Crystals that contain sodium, effective electron mass and refractive index

I calculated the effective electron mass and refractive index of 6 crystals that contain sodium with EV93 in VASP 6.6.1, and the table below lists the results. The crystal structures were relaxed beforehand with PBEsol, not with the method used here.

<table>
<tr><th>crystal</th><th>structure</th><th>electron mass (mₑ)</th><th>long-wavelength refractive index</th></tr>
<tr><td>Na2GaH4ClO4</td><td>P4/nmm</td><td>0.5</td><td>1.54</td></tr>
<tr><td>Na2ScH4ClO4</td><td>P4/nmm</td><td>0.5</td><td>1.56</td></tr>
<tr><td>NaAl2AgSe4</td><td>I-4</td><td>0.2</td><td>2.29</td></tr>
<tr><td>Na2InH4ClO4</td><td>P4/nmm</td><td>0.5</td><td>1.56</td></tr>
<tr><td>NaMg2AlSe4</td><td>I-42m</td><td>0.2</td><td>2.07</td></tr>
<tr><td>NaAlSe2</td><td>I-42d</td><td>0.3</td><td>2.10</td></tr>
</table>

The refractive index ranges from 1.54 for Na2GaH4ClO4 to 2.29 for NaAl2AgSe4. There is a tendency for the refractive index to be lower in crystals whose effective electron mass is larger, but it does not hold for every pair.

Compare NaAlSe2 with NaMg2AlSe4: the first has the larger effective electron mass (0.3 mₑ against 0.2 mₑ) and still the higher refractive index (2.10 against 2.07). Averaged over the 3 crystals that contain selenium, the refractive index is 2.15. For the rest it is 1.55.